Calculated density of states near the Fermi level and volume per atom of crystals that contain arsenic

For 7 crystals that contain arsenic, we calculated the density of states near the Fermi level and volume per atom with vdW-DF-C09, using SIESTA 5.4.2, and collect the results in the following table. The mean atomic mass in the table is not a result of the calculations. It follows directly from the chemical formula.

| crystal | structure | DOS within 0.2 eV of the Fermi level (states/eV per atom) | mean atomic mass (u) | volume per atom (Å³) |
|---|---|---|---|---|
| GaInSbAs | R3m | 0.10 | 95 | 29.3 |
| GaIn4As3N2 | R3m | 0.14 | 78 | 22.2 |
| In2AsN | R3m | 0.18 | 80 | 21.9 |
| NiAsS | Immm | 0.41 | 55 | 16.2 |
| NiAsSe | Immm | 0.44 | 71 | 17.8 |
| TaAs2 | I4/mmm | 0.46 | 110 | 16.8 |
| NiAsTe | Immm | 0.62 | 87 | 18.8 |

- In most cases, a larger volume per atom goes together with a lower density of states near the Fermi level.
- A comparison of NiAsTe with NiAsS runs against this tendency: NiAsTe has a larger volume per atom (18.8 Å³ against 16.2 Å³), and yet its density of states near the Fermi level, 0.62 states/eV per atom, is higher than the 0.41 states/eV per atom of NiAsS.
- For the 3 crystals that contain indium, the mean density of states near the Fermi level comes to 0.14 states/eV per atom. The other crystals give a mean of 0.48 states/eV per atom.
- Consider NiAsS 0.41 states/eV per atom, NiAsSe 0.44 states/eV per atom, NiAsTe 0.62 states/eV per atom. Here one element is exchanged for the one below it in the same group, and each exchange raises the density of states near the Fermi level.
- Of all entries, NiAsTe shows the highest density of states near the Fermi level, at 0.62 states/eV per atom, while GaInSbAs shows the lowest density of states near the Fermi level, at 0.10 states/eV per atom.